# Electron affinity and mean nearest-neighbour distance across films with (001) faces that contain nitrogen

The table lists 9 films with (001) faces that contain nitrogen with their electron affinity and mean nearest-neighbour distance. All values come from PBE calculations run in the unnamed plane-wave code.

```
crystal        crystal structure                     film  electron affinity (eV)  mean nearest-neighbour distance (Å)
Y2Sc3N5(001)                   –   11 Å, Y at the surface                   2.223                                2.252
Sc3Al2N5(001)                  –  11 Å, Al at the surface                   5.016                                2.108
YSc2N3(001)                 Cmcm                    4.7 Å                   2.393                                2.140
Sc3In2N5(001)                  –  11 Å, In at the surface                   3.679                                2.248
SiGeN2O(001)                P2_1                    9.7 Å                   3.922                                1.709
ScAlN2(001)                    –   9 Å, Al at the surface                   4.817                                2.067
YScN2(001)                     –    9 Å, Y at the surface                   2.149                                2.251
ScInN2(001)                    –   9 Å, In at the surface                   3.579                                2.247
ScN(001)                       –   9 Å, Sc at the surface                   3.427                                2.192
```

- Sc3Al2N5(001) has the largest electron affinity here, 5.016 eV. YScN2(001) has the smallest, 2.149 eV.
- Now compare the electron affinity with the mean nearest-neighbour distance. Crystals whose electron affinity is larger mostly have a smaller mean nearest-neighbour distance. This is a tendency, not a strict rule.
- Not every pair follows this. For Sc3In2N5(001), the electron affinity is 3.679 eV, above the 2.393 eV of YSc2N3(001). But the mean nearest-neighbour distance of Sc3In2N5(001) is 2.248 Å, which is larger than the 2.140 Å of YSc2N3(001).
- Take the 3 crystals that contain yttrium as one group. Their electron affinity averages 2.255 eV. Everything else averages 4.073 eV.